### Calculated minimum direct gaps: crystals that contain zinc

The table below collects the minimum direct gaps for 16 crystals that contain zinc, computed with PBEsol in CP2K 2026.2. Just so it's clear where the structures come from, they had been relaxed with PBE beforehand, not with the method used for these values. The mean atomic mass column isn't a calculated result, since it simply follows from the formula.

| crystal | structure | minimum direct gap (eV) | mean atomic mass (u) |
|---|---|---|---|
| Mg5ZnO6 | C2/m | 3.3 | 23.57 |
| ZnWO4 | P2/c | 2.9 | 52.20 |
| HfZnO3 | Cm | 2.8 | 58.37 |
| Ta2ZnO6 | P4_2/mnm | 2.7 | 58.14 |
| ZnGeSn2O4 | Cm | 1.7 | 54.93 |
| Zn4SnS5 | I-4m2 | 1.3 | 54.05 |
| ZnSnO3 | R-3 | 1.2 | 46.42 |
| MgZn2O3 | P6_3mc | 1.1 | 33.84 |
| ZnPdO2 | Pmna | 1.1 | 50.95 |
| ZnCdSiO4 | Pmma | 1.0 | 38.55 |
| ZnSiO3 | Cm | 0.7 | 28.29 |
| ZnCdGeO4 | Pmma | 0.6 | 44.92 |
| ZnCdCo4O8 | F-43m | 0.5 | 38.68 |
| Zn4CdSeS4 | R3m | 0.5 | 58.11 |
| MgZn2HgTe4 | Cm | 0.4 | 108.26 |
| ZnCdSnO4 | Pmma | 0.4 | 51.50 |

Look at this series, where one element moves down its group and nothing else changes: ZnCdSiO4 1.0 eV, ZnCdGeO4 0.6 eV, ZnCdSnO4 0.4 eV. The minimum direct gap goes down every time. As for mean atomic mass and minimum direct gap, I can't see a clear link between them in these numbers. Now HfZnO3 and Zn4CdSeS4 are almost equal in mean atomic mass, 58.37 u and 58.11 u, yet their minimum direct gap differs clearly, 2.8 eV against 0.5 eV. If we take just the 5 crystals that contain cadmium, their minimum direct gap averages 0.6 eV, against 1.7 eV for the other crystals.